## Minimum direct gap, surface energy, ionisation energy and electron affinity of films that contain tin

This table shows the minimum direct gap, surface energy, ionisation energy and electron affinity of 11 films that contain tin. None of the values is measured: all were calculated in GPAW with LDA.

```
crystal	crystal structure	film	minimum direct gap (eV)	surface energy (J/m²)	ionisation energy (eV)	electron affinity (eV)
ZnSnO3(001)	C2/m	5.8 Å	2.156	0.91	7.9	5.9
Sr2TiSnO6(100)	I4/m	5.5 Å	3.219	1.18	5.8	2.7
BeSnAs2(11-20)	R3m	7.9 Å	0.455	0.80	5.1	4.8
ZnSnSb2(110)	I-42d	4.4 Å	0.801	0.55	5.0	4.5
GeSnS2(010)	Cm	7.7 Å	0.811	0.34	4.8	4.1
Si3GeSnC3(11-20)	P3m1	6.7 Å	0.581	1.15	4.8	4.4
SnPbTe2(11-20)	R-3m	8.9 Å	0.620	0.39	4.7	4.2
GeSnTe2(010)	Cm	8.5 Å	0.545	0.39	4.7	4.2
Sn2AsI(11-20)	R-3m	4.2 Å	1.084	0.36	4.6	3.9
GeSn2C(11-20)	R3m	5.8 Å	0.400	0.49	4.6	4.4
BaSnS2(010)	P2_1/c	17.8 Å	1.725	0.29	3.8	2.2
```

The ionisation energy of ZnSnO3(001), 7.9 eV, is the highest in the table, while that of BaSnS2(010), 3.8 eV, is the lowest. There is a tendency in the table for the ionisation energy to be higher where the surface energy is higher. GeSn2C(11-20) and GeSnS2(010) are one example that goes against this tendency. GeSn2C(11-20) has the higher surface energy (0.49 J/m² against 0.34 J/m²), but its ionisation energy is lower: 4.6 eV against 4.8 eV.